We calculated minimum direct gap, volume per atom and density for 15 crystals of two elements. The method was r2SCAN. The program was the unnamed code. The results are listed below. The mean atomic mass is derived from the formula, not from the calculations.

| crystal | minimum direct gap (eV) | mean atomic mass (u) | volume per atom (Å³) | density (g/cm³) |
|---|---|---|---|---|
| TlBr (rock salt) | 2.5 | 142 | 37.336 | 6.32 |
| SnTe (R3m) | 0.4 | 123 | 32.851 | 6.23 |
| ZnTe (zinc blende) | 1.8 | 96 | 28.563 | 5.61 |
| GeTe (rock salt) | 0.2 | 100 | 26.656 | 6.24 |
| TiO2 (P6_422) | 4.0 | 27 | 19.686 | 2.25 |
| CeO2 (I4_1/amd) | 2.0 | 57 | 17.952 | 5.31 |
| SrO2 (Cmcm) | 3.4 | 40 | 17.374 | 3.81 |
| Nb2O5 (Pbam) | 3.1 | 38 | 17.188 | 3.67 |
| Li2S (antifluorite) | 5.0 | 15 | 15.357 | 1.66 |
| SiO2 (Pna2_1) | 6.5 | 20 | 14.704 | 2.26 |
| SiO2 (P4_32_12) | 6.3 | 20 | 14.324 | 2.32 |
| V2O5 (P2_1/c) | 2.0 | 26 | 13.907 | 3.10 |
| SiC (R-3m) | 2.1 | 20 | 10.952 | 3.04 |
| TaN (I4_1md) | 1.1 | 97 | 10.774 | 15.02 |
| LiH (rock salt) | 3.6 | 4 | 8.037 | 0.82 |

The volume per atom ranges from 8.037 Å³ for LiH to 37.336 Å³ for TlBr. Where the volume per atom is larger, the mean atomic mass is usually higher too. Compare TiO2 with TaN. The volume per atom of TiO2, 19.686 Å³, is larger than the 10.774 Å³ of TaN. The mean atomic mass of TiO2, 27 u, is lower than the 97 u of TaN. This goes against the tendency. Compare SiC with TaN. Their volumes per atom nearly match, at 10.952 Å³ and 10.774 Å³. Their mean atomic masses do not, at 20 u and 97 u. The mean volume per atom is 29.357 Å³ for the 3 crystals that contain tellurium. For the remaining crystals it is 16.466 Å³.